Crystals of space group P4mm that contain oxygen and their volume per atom and density

The table below holds 8 crystals of space group P4mm that contain oxygen. Its columns give the volume per atom and density. The values come from calculations with PBE in the unnamed plane-wave code. Note the difference in origin: the mean atomic mass is set by the formula, while the other values are calculated.

| crystal | volume per atom (Å³) | mean atomic mass (u) | density (g/cm³) |
|---|---|---|---|
| Ta2Si2O | 14.4 | 86.81 | 9.976 |
| Bi3SbO3 | 21.1 | 113.81 | 8.963 |
| ScHf2O2 | 17.2 | 86.79 | 8.379 |
| SnPb5O6 | 22.3 | 104.23 | 7.768 |
| Cd2BiO2 | 21.8 | 93.16 | 7.109 |
| Cd2SbO2 | 18.0 | 75.72 | 6.981 |
| Be3Te2O | 20.5 | 49.71 | 4.026 |
| MgO | 9.6 | 20.15 | 3.478 |

The volume per atom is largest for SnPb5O6 (22.3 Å³). It is smallest for MgO (9.6 Å³). A higher mean atomic mass usually means a larger volume per atom in this table. The link is a tendency, not an exact one. An exception appears with Ta2Si2O and Be3Te2O. Of the two, Ta2Si2O has the higher mean atomic mass: 86.81 u versus 49.71 u. Its volume per atom, however, is smaller: 14.4 Å³ versus 20.5 Å³.